Band gaps of crystals that contain hafnium

Listed are 15 crystals that contain hafnium with their band gaps, as calculated with PBE in CP2K. All structures are those obtained by prior relaxation with r2SCAN+D3(BJ). The mean atomic mass follows directly from the composition and is not a result of the calculations.

<table>
<tr><th>crystal</th><th>structure</th><th>band gap (eV)</th><th>mean atomic mass (u)</th></tr>
<tr><td>Hf2TeSe2S</td><td>P3m1</td><td>0.00</td><td>112.4</td></tr>
<tr><td>Hf3Se5S</td><td>Cm</td><td>0.69</td><td>106.9</td></tr>
<tr><td>ZrHf3Se8</td><td>C2/m</td><td>0.47</td><td>104.9</td></tr>
<tr><td>HfSeS</td><td>Cm</td><td>0.78</td><td>96.5</td></tr>
<tr><td>Zr2HfSe6</td><td>R-3</td><td>0.38</td><td>92.8</td></tr>
<tr><td>Hf2CS2</td><td>I4/mmm</td><td>0.00</td><td>86.6</td></tr>
<tr><td>Hf3SnSe2S6</td><td>C2/m</td><td>0.00</td><td>83.7</td></tr>
<tr><td>HfWS4</td><td>P-3m1</td><td>0.00</td><td>81.8</td></tr>
<tr><td>HfSn2SeS5</td><td>P3m1</td><td>0.75</td><td>72.8</td></tr>
<tr><td>HfMoS4</td><td>R3m</td><td>0.00</td><td>67.1</td></tr>
<tr><td>Hf2TiS6</td><td>C2/m</td><td>0.48</td><td>66.4</td></tr>
<tr><td>HfSn3S8</td><td>C2/m</td><td>0.53</td><td>65.9</td></tr>
<tr><td>ZrHfMo2S8</td><td>Pm</td><td>0.00</td><td>59.8</td></tr>
<tr><td>HfTiS4</td><td>C2/c</td><td>0.39</td><td>59.1</td></tr>
<tr><td>NaHf2HO5</td><td>Cm</td><td>3.01</td><td>51.2</td></tr>
</table>

The band gap averages 0.30 eV among the 12 crystals that contain sulfur and 1.29 eV among the rest. No consistent connection between mean atomic mass and band gap appears in the table.

Such calculations leave open whether every one of these crystals can be made, and some are known only on paper.